### Computed lattice parameter a and effective hole mass of selected crystals of space group I-4 that contain sulfur

The following table gives calculated lattice parameter a and effective hole mass for 6 crystals of space group I-4 that contain sulfur. The calculations used LDA and were carried out with CP2K.

```
crystal      a (Å)  hole mass (mₑ)
CaMgAlAgS4  5.8064           1.763
AlGaAg2S4   5.5862           0.482
MgZnGaAgS4  5.5637           0.482
GaAg2BS4    5.4443           0.719
ZnCuAgGeS4  5.2848           0.210
ZnGa2S4     5.1934           0.390
```

CaMgAlAgS4 shows the largest lattice parameter a in the set, 5.8064 Å, while ZnGa2S4 shows the smallest, 5.1934 Å. A larger effective hole mass goes, for most of the crystals, with a larger lattice parameter a. One case that departs from this is GaAg2BS4, whose effective hole mass of 0.719 mₑ exceeds the 0.482 mₑ of AlGaAg2S4, while its lattice parameter a of 5.4443 Å is smaller than the 5.5862 Å of AlGaAg2S4. Averaged over the 3 crystals that contain zinc, the lattice parameter a is 5.3473 Å, while the remaining crystals average 5.6123 Å.